The change in volume per atom and substitution energy of arsenic-doped crystals that contain selenium

The table covers 9 arsenic-doped crystals that contain selenium. Its columns give the change in volume per atom and substitution energy, as calculated with PET-OMat-S+D3(BJ) in UPET.

```json
[
  {"crystal": "Sb2TeSe2", "crystal structure": "R-3m", "defect": "As-doped, cell of 35 atoms", "change in volume (%)": -1.95, "substitution energy (eV)": 0.68},
  {"crystal": "Ga2TeSe", "crystal structure": "P-6m2", "defect": "As-doped, cell of 32 atoms", "change in volume (%)": -1.65, "substitution energy (eV)": 0.69},
  {"crystal": "WSnSeS3", "crystal structure": "P3m1", "defect": "As-doped, −1% biaxial strain in the (0001) plane, cell of 24 atoms", "change in volume (%)": -0.49, "substitution energy (eV)": 1.17},
  {"crystal": "In4Se3S", "crystal structure": "P3m1", "defect": "As-doped, cell of 32 atoms", "change in volume (%)": -0.29, "substitution energy (eV)": 1.45},
  {"crystal": "Al2Se3", "crystal structure": "Cc", "defect": "As-doped, cell of 30 atoms", "change in volume (%)": -0.10, "substitution energy (eV)": 1.93},
  {"crystal": "Ga4SeS3", "crystal structure": "P3m1", "defect": "As-doped, −2.4% biaxial strain in the (0001) plane, cell of 32 atoms", "change in volume (%)": -0.05, "substitution energy (eV)": 1.56},
  {"crystal": "W3MoSe6S2", "crystal structure": "P3m1", "defect": "As-doped, cell of 36 atoms", "change in volume (%)": 0.18, "substitution energy (eV)": 1.65},
  {"crystal": "WMoSe2S2", "crystal structure": "P3m1", "defect": "As-doped, cell of 24 atoms", "change in volume (%)": 0.31, "substitution energy (eV)": 1.66},
  {"crystal": "WSeS", "crystal structure": "C2/m", "defect": "As-doped, cell of 24 atoms", "change in volume (%)": 0.51, "substitution energy (eV)": 1.76}
]
```

Most crystals with a larger change in volume per atom also show a higher substitution energy. As-doped W3MoSe6S2 goes against this tendency when set beside As-doped Al2Se3. Its change in volume per atom is larger (0.18 % against -0.10 %). Its substitution energy is lower (1.65 eV against 1.93 eV). The energies refer to neutral defects, with atoms exchanged with the pure elements.